Each row holds one of 7 crystals of space group Pm that contain lead. The columns give mean nearest-neighbour distance and shear modulus. The values come from calculations with PBEsol in the unnamed code.

```
crystal         mean nearest-neighbour distance (Å)  shear modulus (GPa)
Si7PbC8                                        1.90                155.3
Si3Ge2PbN8                                     1.79                 72.4
Si7Pb                                          2.38                 42.7
ZrTi2Pb3O9                                     2.02                 35.8
Ba2SrPbI2Cl2F4                                 2.76                 15.4
Cs3RbPb4Br12                                   3.08                  7.2
CsRb3Pb4Br12                                   3.07                  7.2
```

In most pairs of crystals, the one with the larger mean nearest-neighbour distance has the lower shear modulus. The tendency fails for Si7PbC8 and Si3Ge2PbN8. The mean nearest-neighbour distance is 1.90 Å for Si7PbC8 and 1.79 Å for Si3Ge2PbN8. The shear modulus is 155.3 GPa for Si7PbC8 and 72.4 GPa for Si3Ge2PbN8, so that of Si7PbC8 is higher. The mean nearest-neighbour distance ranges from 1.79 Å for Si3Ge2PbN8 to 3.08 Å for Cs3RbPb4Br12.